Mean nearest-neighbour distance, formation energy and maximum zone-centre phonon frequency without LO shift of crystals of space group Pm

The mean nearest-neighbour distance, formation energy and maximum zone-centre phonon frequency without LO shift given here for 18 crystals of space group Pm are results of PET-MAD-S 1.6 calculations run in UPET.

```
crystal      mean nearest-neighbour distance (Å)  formation energy (eV/atom)  max. phonon at Γ, no LO shift (cm⁻¹)
B8PN7                                      1.577                     -0.9690                                1194.3
TiSi4GeN8                                  1.749                     -1.1295                                1033.5
HfGe5N8                                    1.845                     -0.3909                                 956.3
Hf2GeN4                                    1.941                     -1.1534                                 882.2
Hf5GeN8                                    1.996                     -1.4520                                 864.7
NbW2CN2                                    2.045                     -0.4366                                 715.0
Ti3VB4                                     2.058                     -0.9116                                 733.1
Sc3GaN4                                    2.059                     -1.6492                                 656.9
SiGe5P8                                    2.302                      0.1997                                 506.7
Pt4Si3Ge                                   2.438                     -0.6324                                 376.2
Ti3MoSi4                                   2.455                     -0.6827                                 464.5
Zr3TiPt4Si4                                2.545                     -1.1852                                 388.2
CsRbGe2Cl6                                 2.552                     -1.5305                                 315.3
Cu5AgSn2                                   2.646                      0.0687                                 200.7
Mg3Zn5Te8                                  2.672                     -0.7681                                 286.3
Cu3Ag3Sn2                                  2.744                      0.0941                                 181.4
K2GeSnBr6                                  2.745                     -1.3512                                 222.7
K2GeSnI6                                   2.978                     -1.0628                                 167.2
```

- As a tendency, the maximum zone-centre phonon frequency without LO shift and the mean nearest-neighbour distance move in opposite directions.
- The tendency does not hold for Ti3VB4 and NbW2CN2. Although Ti3VB4 has a higher maximum zone-centre phonon frequency without LO shift, 733.1 cm⁻¹ against 715.0 cm⁻¹, its mean nearest-neighbour distance of 2.058 Å is larger than the 2.045 Å of NbW2CN2.
- The mean maximum zone-centre phonon frequency without LO shift is 900.4 cm⁻¹ for the 7 crystals that contain nitrogen and 349.3 cm⁻¹ for the others.